**Elastic constant C11, formation energy, elastic constant C44 and elastic constant C12 of crystals with the Heusler structure, calculated values**

The following table reports calculated elastic constant C11, formation energy, elastic constant C44 and elastic constant C12 for 7 crystals with the Heusler structure. The calculations were made with PET-OMAD-S, and UPET 0.3.1 was used throughout.

```
crystal	C11 (GPa)	formation energy (eV/atom)	C44 (GPa)	C12 (GPa)
Li2InAg	47.7	-0.26	42	38.7
MgScAu2	132.0	-0.77	54	85.6
TiInCu2	148.5	-0.15	79	113.1
Al2AgPd	137.4	-0.46	62	122.6
HfInAu2	149.3	-0.43	53	131.7
HfAlAu2	158.7	-0.54	33	138.7
HfGaAu2	139.8	-0.43	25	142.7
```

At the upper end of the range in formation energy stands TiInCu2, with -0.15 eV/atom. At the lower end stands MgScAu2, with -0.77 eV/atom. Comparison of the elastic constant C12 with the formation energy reveals no consistent tendency in either direction. A mean formation energy of -0.28 eV/atom is found for the 3 crystals that contain indium, and one of -0.55 eV/atom for all other crystals in the table.